Calculations with r2SCAN+SOC in the unnamed code supplied the formation energy, density and mean nearest-neighbour distance shown here for 17 crystals of four elements. The mean atomic mass needs no calculation beyond the formula itself. Calculations like these say nothing about whether all the crystals can be made. Some of them exist only on paper.

| crystal | structure | formation energy (eV/atom) | mean atomic mass (u) | density (g/cm³) | mean nearest-neighbour distance (Å) |
|---|---|---|---|---|---|
| Ta2NbRuN4 | Pmm2 | -0.80 | 76.49 | 11.879 | 2.13 |
| Ta3Mo3C4N2 | P2 | -0.57 | 75.56 | 11.745 | 2.20 |
| ZrHf2CN2 | P3m1 | -1.68 | 81.37 | 11.179 | 2.26 |
| InAu2SnSb | P3m1 | -0.07 | 149.85 | 10.246 | 2.80 |
| ZrHfNbN3 | P3m1 | -1.65 | 67.44 | 9.781 | 2.24 |
| PtGeTeSe | P4/mmm | -0.06 | 118.57 | 9.229 | 2.76 |
| VMoGe3As | Cm | -0.10 | 73.28 | 8.181 | 2.62 |
| CdHgTeS | P4/mmm | -0.27 | 118.16 | 7.996 | 2.87 |
| CdHgTeS | P3m1 | -0.38 | 118.16 | 6.476 | 2.62 |
| CdCu2SnTe4 | Aem2 | -0.21 | 108.58 | 5.917 | 2.62 |
| AlWSe2S2 | Cmmm | -0.55 | 72.15 | 5.790 | 2.40 |
| Cu2ZnSnSe4 | I-4 | -0.47 | 78.38 | 5.633 | 2.44 |
| VMo2SiC4 | P3m1 | 0.19 | 39.87 | 5.588 | 1.96 |
| TiTaVAl5 | P4/mmm | -0.36 | 51.83 | 5.563 | 2.73 |
| LiIn2BiSe2 | I-4m2 | -0.66 | 100.58 | 5.541 | 2.65 |
| Cd6Te3SeS2 | P31m | -0.64 | 100.03 | 5.413 | 2.64 |
| MgCd5Te3Se3 | P3m1 | -0.74 | 100.51 | 5.282 | 2.70 |

Mean atomic mass and mean nearest-neighbour distance tend to rise together here: where the mean atomic mass is higher, the mean nearest-neighbour distance is usually larger too. ZrHf2CN2 and TiTaVAl5 run against this tendency: ZrHf2CN2 has the higher mean atomic mass of the two (81.37 u against 51.83 u), yet its mean nearest-neighbour distance is smaller (2.26 Å against 2.73 Å). The comparison of CdHgTeS (P3m1) with MgCd5Te3Se3 runs against the tendency too: mean atomic mass is 118.16 u for CdHgTeS (P3m1) and 100.51 u for MgCd5Te3Se3, so CdHgTeS (P3m1) has the higher mean atomic mass, but mean nearest-neighbour distance is 2.62 Å for CdHgTeS (P3m1) and 2.70 Å for MgCd5Te3Se3, which makes it smaller for CdHgTeS (P3m1). Values of mean nearest-neighbour distance range from 1.96 Å for VMo2SiC4 up to 2.87 Å for CdHgTeS (P4/mmm).